The table lists transverse speed of sound, elastic constant C12 and minimum optical phonon frequency for 16 crystals of three elements, calculated with PBEsol in Quantum ESPRESSO.

```
crystal      structure  transverse speed of sound (km/s)  C12 (GPa)  min. optical phonon at Γ (cm⁻¹)
Sn3Te2S          P-3m1                             2.201      26.74                             11.3
HgCdTe2            R3m                             1.422      33.01                             23.4
Ca4PdS6           R-3c                             2.598      38.69                             39.6
CuSbS2            P3m1                             2.433      54.08                             53.9
Sc4AlN5         I4/mmm                             6.194      77.76                             60.8
Mg2SiSe4        spinel                             2.635      49.26                             63.2
RbCu4S3         P4/mmm                             2.133      25.09                             67.1
BaCd2P2          P-3m1                             2.472      33.83                             68.1
KInS2             R-3m                             2.588      36.69                             96.7
TiPdSi           P-62m                             3.562     120.42                            106.0
TaMoN           P4/nmm                             3.735     229.24                            112.1
YScO3              R-3                             3.859     145.95                            131.6
Al2CO             R-3m                             6.118     116.13                            146.0
HfPtGe    half-Heusler                             2.250     132.86                            173.2
ScRhS     half-Heusler                             2.466     118.01                            191.8
LiAl2Ir        Heusler                             2.937     124.31                            210.2
```

A higher minimum optical phonon frequency generally goes with a higher elastic constant C12 here, though not in every case. The tendency fails for RbCu4S3 compared with Ca4PdS6. Its minimum optical phonon frequency is higher (67.1 cm⁻¹ against 39.6 cm⁻¹), but its elastic constant C12 is lower (25.09 GPa against 38.69 GPa). The same deviation occurs for BaCd2P2 and CuSbS2. With 68.1 cm⁻¹ against 53.9 cm⁻¹, BaCd2P2 has the higher minimum optical phonon frequency, yet its elastic constant C12 of 33.83 GPa is lower than the 54.08 GPa of CuSbS2. Crystals that contain sulfur (6 in the table) average 49.88 GPa in elastic constant C12, while the others average 106.28 GPa. No crystal in the table exceeds TaMoN in elastic constant C12 (229.24 GPa), and none falls below RbCu4S3 (25.09 GPa).